# Calculated distance to the site's neighbours and change in volume per atom of point defects in crystals that contain gallium

For 18 point defects in crystals that contain gallium, the distance to the site's neighbours and change in volume per atom given below were obtained from PBE+D3(BJ) calculations carried out in VASP.

```
crystal      crystal structure                                                               defect  mean distance to neighbours (Å)  change in volume (%)
GaIn3Te4                  P3m1                                           Pb-doped, cell of 32 atoms                           2.9896                   0.6
GaInTe2                  P-6m2                                           Pb-doped, cell of 32 atoms                           2.9400                   1.9
Ga3InSe4                  P3m1                       25% Sb, −1% biaxial strain in the (0001) plane                           2.9022                   3.6
GaCuI4                    C2/m                                                             16.7% Si                           2.8659                   0.2
Ga4Te3Se                  P3m1                                                               25% Cd                           2.7607                   0.2
Ga2TeSe                     Cm                                           Br-doped, cell of 36 atoms                           2.6978                  -0.1
GaIn3Se2S2                P3m1                                           Sn-doped, cell of 32 atoms                           2.6765                   0.9
GaAgSO                    Pmm2                                                             12.5% Cl                           2.6720                   1.4
GaIn3Se3S                 P3m1                   8.33% Sb, −1.5% biaxial strain in the (0001) plane                           2.5910                  -0.4
Ga4Te2SeS                 P3m1                                                             12.5% Si                           2.5894                  -0.9
Ga3InSe2S2                P3m1                                                             8.33% Ge                           2.5888                   0.6
GaInTeSe                 P-6m2                                                             12.5% Si                           2.5667                  -0.2
Ga2Hg2TeSe3               P3m1                                                             12.5% Cd                           2.5660                  -0.1
Ga3InTe2Se2               P3m1                                                             8.33% Si                           2.5623                  -0.5
GaInS2                   P-3m1                                                             6.25% As                           2.4266                   0.4
Ga4TeSe3                  P3m1                                                             16.7% As                           2.4218                  -0.7
Ga2SeS                  P6_3mc  P-doped, −1.5% biaxial strain in the (0001) plane, cell of 32 atoms                           2.3072                  -1.9
GaSe                    P6_3mc                                                             12.5% Fe                           2.2691                  -1.7
```

No crystal in the table exceeds the distance to the site's neighbours of Pb-doped GaIn3Te4 (2.9896 Å), and none falls below that of GaSe with 12.5% Fe (2.2691 Å). A larger distance to the site's neighbours is, for most entries, accompanied by a larger change in volume per atom. The trend does not hold for GaIn3Se3S with 8.33% Sb and GaInS2 with 6.25% As. Although the distance to the site's neighbours of GaIn3Se3S with 8.33% Sb, 2.5910 Å, is larger than that of GaInS2 with 6.25% As, 2.4266 Å, the change in volume per atom of GaIn3Se3S with 8.33% Sb (-0.4 %) is smaller than that of GaInS2 with 6.25% As (0.4 %). Averaged over the 13 crystals that contain selenium, the distance to the site's neighbours is 2.5769 Å. For the remaining crystals the mean is 2.7788 Å.